The table covers 13 crystals that contain indium. Its columns give the maximum zone-centre phonon frequency without LO shift, mean nearest-neighbour distance and density, computed with MACE-MPA-0 in MACE. These results say nothing about whether each crystal can actually be made. Some of them exist only on paper.

```json
[
  {"crystal": "YInAu2 (Heusler)", "max. phonon at Γ, no LO shift (cm⁻¹)": 128.68, "mean nearest-neighbour distance (Å)": 3.0401, "density (g/cm³)": 11.5},
  {"crystal": "InFe3Rh4 (Pmmm)", "max. phonon at Γ, no LO shift (cm⁻¹)": 256.24, "mean nearest-neighbour distance (Å)": 2.6083, "density (g/cm³)": 9.8},
  {"crystal": "ZnIn2Pd (Pmm2)", "max. phonon at Γ, no LO shift (cm⁻¹)": 158.59, "mean nearest-neighbour distance (Å)": 2.8281, "density (g/cm³)": 8.6},
  {"crystal": "TbInAs (P-6m2)", "max. phonon at Γ, no LO shift (cm⁻¹)": 177.55, "mean nearest-neighbour distance (Å)": 2.9125, "density (g/cm³)": 8.0},
  {"crystal": "AlIn5Pd3 (P3m1)", "max. phonon at Γ, no LO shift (cm⁻¹)": 188.76, "mean nearest-neighbour distance (Å)": 2.7277, "density (g/cm³)": 7.8},
  {"crystal": "In3Ni3Sn2 (Pmm2)", "max. phonon at Γ, no LO shift (cm⁻¹)": 274.70, "mean nearest-neighbour distance (Å)": 2.5512, "density (g/cm³)": 7.6},
  {"crystal": "In3Ni3Sb2 (Pmm2)", "max. phonon at Γ, no LO shift (cm⁻¹)": 215.25, "mean nearest-neighbour distance (Å)": 2.5999, "density (g/cm³)": 7.5},
  {"crystal": "LaGaInCo (Cmmm)", "max. phonon at Γ, no LO shift (cm⁻¹)": 213.76, "mean nearest-neighbour distance (Å)": 2.6726, "density (g/cm³)": 7.2},
  {"crystal": "Y2GaInN4 (P2/m)", "max. phonon at Γ, no LO shift (cm⁻¹)": 543.37, "mean nearest-neighbour distance (Å)": 2.3161, "density (g/cm³)": 6.7},
  {"crystal": "Y3InN4 (R-3m)", "max. phonon at Γ, no LO shift (cm⁻¹)": 521.84, "mean nearest-neighbour distance (Å)": 2.4248, "density (g/cm³)": 6.3},
  {"crystal": "GaIn4Sb5 (I-4m2)", "max. phonon at Γ, no LO shift (cm⁻¹)": 186.32, "mean nearest-neighbour distance (Å)": 2.8149, "density (g/cm³)": 5.4},
  {"crystal": "YInCu2O4 (P-3m1)", "max. phonon at Γ, no LO shift (cm⁻¹)": 672.05, "mean nearest-neighbour distance (Å)": 1.9527, "density (g/cm³)": 5.4},
  {"crystal": "NaMn2InTe4 (I-42m)", "max. phonon at Γ, no LO shift (cm⁻¹)": 171.04, "mean nearest-neighbour distance (Å)": 2.8128, "density (g/cm³)": 4.4}
]
```

Of all the crystals here, YInAu2 has the largest mean nearest-neighbour distance: 3.0401 Å. At the other end sits YInCu2O4, with 1.9527 Å. Here maximum zone-centre phonon frequency without LO shift and mean nearest-neighbour distance mostly move in opposite directions. A higher maximum zone-centre phonon frequency without LO shift usually comes with a smaller mean nearest-neighbour distance. InFe3Rh4 and In3Ni3Sb2 break the pattern. With 256.24 cm⁻¹ against 215.25 cm⁻¹, InFe3Rh4 has the higher maximum zone-centre phonon frequency without LO shift. Its mean nearest-neighbour distance of 2.6083 Å is larger than the 2.5999 Å of In3Ni3Sb2.